Calculations with PBE+D3(BJ) in VASP supplied the elastic constant C44, density and mean nearest-neighbour distance for the 10 crystals of space group P-3m1 listed here.

```
crystal      C44 (GPa)  density (g/cm³)  mean nearest-neighbour distance (Å)
SnBi2Sb2Te7      40.86              7.2                                 3.07
CoAg2GeO4         3.13              6.6                                 2.01
In2S3            10.40              4.8                                 2.58
ZrTiS4           15.95              3.7                                 2.49
Al2S3             9.14              2.7                                 2.36
PtSn2S6          14.43              5.5                                 2.52
SbTe             46.39              6.7                                 3.02
BiTe             39.25              8.3                                 3.10
Ga2S3             8.63              4.1                                 2.40
BiSe             31.65              8.2                                 2.93
```

Of all the entries, SbTe shows the highest elastic constant C44 and CoAg2GeO4 the lowest: 46.39 GPa against 3.13 GPa. There is a general tendency for the elastic constant C44 to be higher where the mean nearest-neighbour distance is larger. One departure from the rule concerns In2S3 and ZrTiS4. Although In2S3 has the larger mean nearest-neighbour distance (2.58 Å, compared with 2.49 Å), its elastic constant C44 of 10.40 GPa is lower than the 15.95 GPa of ZrTiS4. A mean elastic constant C44 of 42.17 GPa is found for the 3 entries that contain tellurium, compared with 13.33 GPa for the rest.